Comparison of elastic constant C12, density and estimated Vickers hardness across crystals that contain nitrogen

The following values of elastic constant C12, density and estimated Vickers hardness were computed for 12 crystals that contain nitrogen. All calculations were performed with PET-OMat-S+D3(BJ) in UPET.

```
crystal            C12 (GPa)  density (g/cm³)  estimated Vickers hardness (GPa)
Si5CN8 (I-4)          232.16            3.522                              26.7
BN (zinc blende)      187.07            3.522                              55.1
AlBN2 (P3m1)          166.13            3.331                              21.4
Ge3N4 (I-43d)         150.03            5.687                              14.6
AlN (zinc blende)     149.12            3.261                              19.2
InN (zinc blende)     105.68            6.785                               8.2
InAlN2 (P3m1)         101.95            5.437                              12.1
GaInN2 (P3m1)          92.16            6.485                              11.6
Ge3Sn3N8 (R3)          74.02            6.146                               8.0
Al2InAs2N (I-4m2)      60.15            4.837                               5.2
Al2PN (R3m)            54.25            2.778                               9.2
In6As5N (P31m)         46.59            5.753                               3.8
```

At one end of the range lies Si5CN8, whose elastic constant C12 of 232.16 GPa is the highest in the table. At the other end lies In6As5N, with 46.59 GPa. The elastic constant C12 and the estimated Vickers hardness are seen to rise together in most cases, so that crystals with a higher elastic constant C12 tend to show a higher estimated Vickers hardness. An exception to this is found in InN and GaInN2. The elastic constant C12 of InN is higher (105.68 GPa against 92.16 GPa), yet its estimated Vickers hardness is lower, at 8.2 GPa compared with 11.6 GPa. For the 5 crystals that contain indium, the elastic constant C12 averages 81.31 GPa. The remaining crystals average 144.68 GPa.